What you see in the table are the bulk modulus and formation energy of 13 crystals that contain tin, calculated with MACE-MPA-0 using MACE 0.3.16. Whether all of these crystals can be made is not something these calculations show. Some exist only on paper.

```
crystal	bulk modulus (GPa)	formation energy (eV/atom)
SnSiO4 (P-3m1)	90.2	-2.01
Sn3N4 (Fd-3m)	162.8	0.12
GeSnPb8C6 (F-43m)	63.3	1.21
Zr2Sn2SeS7 (Cm)	36.5	-0.90
Ba4Zr3SnO12 (P4/mmm)	143.6	-3.12
In3AuSn (Cm)	38.1	-0.06
Ge9Sn (Imm2)	67.4	0.02
Si6GeSn2C7 (Imm2)	135.6	0.33
Si5Ge4Sn3 (P31m)	66.3	0.10
Ni2AuSn (P4_2/mmc)	143.0	-0.06
V3Mn3Sn2 (Pm)	96.7	-0.02
Si2Ge2Sn (Cm)	66.9	0.08
SnPb5O8 (P4_22_12)	44.7	-1.37
```

The bulk modulus and the formation energy seem unrelated for these crystals, at least in any way the table makes clear. The bulk modulus is highest for Sn3N4 (162.8 GPa) and lowest for Zr2Sn2SeS7 (36.5 GPa). Ba4Zr3SnO12 (143.6 GPa) and Ni2AuSn (143.0 GPa) are close in bulk modulus. In formation energy they are clearly apart, at −3.12 eV/atom and −0.06 eV/atom.